Elastic constant C12, elastic constant C11 and Young's modulus of crystals that contain carbon

Here are 10 crystals that contain carbon with their elastic constant C12, elastic constant C11 and Young's modulus. The values come from PET-MAD-S 1.6+D3(BJ) calculations run in UPET.

| crystal | C12 (GPa) | C11 (GPa) | Young's modulus (GPa) |
|---|---|---|---|
| Ca4CBr4 (I4/mmm) | 22 | 85.60 | 67.8 |
| In2CS (P3m1) | 55 | 145.90 | 83.5 |
| Al2CS (R3m) | 57 | 231.32 | 167.0 |
| GeC (P3m1) | 92 | 408.48 | 355.1 |
| HfSiC2 (P3m1) | 92 | 314.63 | 186.4 |
| TiSiC2 (R3m) | 100 | 373.16 | 256.8 |
| SiSnC2 (P3m1) | 104 | 346.51 | 293.4 |
| TiSi4C5 (R3m) | 109 | 431.23 | 334.5 |
| TiSiC2 (P6_3mc) | 115 | 344.92 | 240.1 |
| VAlC2 (R3m) | 138 | 292.75 | 177.9 |

GeC has the highest Young's modulus in the table at 355.1 GPa, and Ca4CBr4 the lowest at 67.8 GPa. There is a rough trend. A higher elastic constant C11 usually comes with a higher Young's modulus.

Compare TiSiC2 (R3m) and SiSnC2: TiSiC2 (R3m) has an elastic constant C11 of 373.16 GPa and SiSnC2 one of 346.51 GPa, so TiSiC2 (R3m) has the higher elastic constant C11. Its Young's modulus is lower, though: 256.8 GPa for TiSiC2 (R3m), 293.4 GPa for SiSnC2. Mean Young's modulus: 262.2 GPa for the 5 crystals that contain silicon, 170.3 GPa for all others.